Poisson's ratio, minimum optical phonon frequency and Young's modulus in crystals that contain tellurium

For 15 crystals that contain tellurium I computed the Poisson's ratio, minimum optical phonon frequency and Young's modulus using PBEsol as implemented in GPAW 26.7.0. The values are collected below.

| crystal | structure | Poisson's ratio | min. optical phonon at Γ (cm⁻¹) | Young's modulus (GPa) |
|---|---|---|---|---|
| LiZnPTe4 | I-4 | 0.322 | 31 | 21.1 |
| CdHg2Te2Se | P3m1 | 0.359 | 21 | 37.6 |
| Hg4Te3S | Pmm2 | 0.361 | 18 | 37.6 |
| Hg6TeS5 | P31m | 0.380 | 23 | 40.3 |
| GaTlTe2 | I4/mcm | 0.260 | 23 | 41.0 |
| Cd4Te2SeS | Cm | 0.349 | 31 | 41.4 |
| Cd6TeSe3S2 | P3m1 | 0.369 | 20 | 41.6 |
| Cd2TeS | P-4m2 | 0.362 | 42 | 41.8 |
| CdSnPbTe3 | P3m1 | 0.322 | 52 | 52.8 |
| InBiTe2 | R-3m | 0.253 | 55 | 57.5 |
| Zn3CdTe3Se | Pmm2 | 0.308 | 44 | 57.6 |
| Zn4TeSe3 | P-43m | 0.306 | 63 | 71.7 |
| Ge3Te2S | Cm | 0.219 | 52 | 77.0 |
| ZnBeTeS | Cm | 0.269 | 51 | 94.3 |
| FeTeS | Pmn2_1 | 0.207 | 127 | 233.5 |

Crystals with a higher Young's modulus mostly have a higher minimum optical phonon frequency as well, though not without exceptions. An exception I find is Cd6TeSe3S2, whose Young's modulus (41.6 GPa) is higher than that of LiZnPTe4 (21.1 GPa) while its minimum optical phonon frequency (20 cm⁻¹) is lower than that of LiZnPTe4 (31 cm⁻¹).